# Minimum optical phonon frequency and density of crystals that contain oxygen

Below are minimum optical phonon frequency and density of 12 crystals that contain oxygen. All values come from SevenNet-0 calculations in SevenNet.

```
crystal,min. optical phonon at Γ (cm⁻¹),density (g/cm³)
SnSO5 (Pnma),-146,3.523
LiMg2Cd3O8 (R3m),46,4.695
KCuSbO3 (Imm2),-317,5.352
MgZn3Cd2O6 (C222),81,5.420
BaZr2SnO6 (Pmm2),58,5.773
NbSnO4 (Cmmm),107,6.117
TiTaO4 (Cmc2_1),-42,6.258
IrMoO5 (Amm2),82,6.357
ScTaO4 (P2_1/c),70,6.674
Sr2SnPbO6 (P4/mmm),-85,6.689
Sr2TaSnO6 (P4/mmm),35,6.815
HfTi2WO8 (Cmm2),-163,6.970
```

HfTi2WO8 has the highest density in the table, 6.970 g/cm³. The lowest density, 3.523 g/cm³, belongs to SnSO5. There is no evident relation between the minimum optical phonon frequency and the density among the crystals listed. Of the crystals listed, 3 contain tantalum. Their mean density is 6.582 g/cm³, compared with 5.655 g/cm³ for the others. Frequencies listed as negative are imaginary, which shows that the structure is not stable in this form.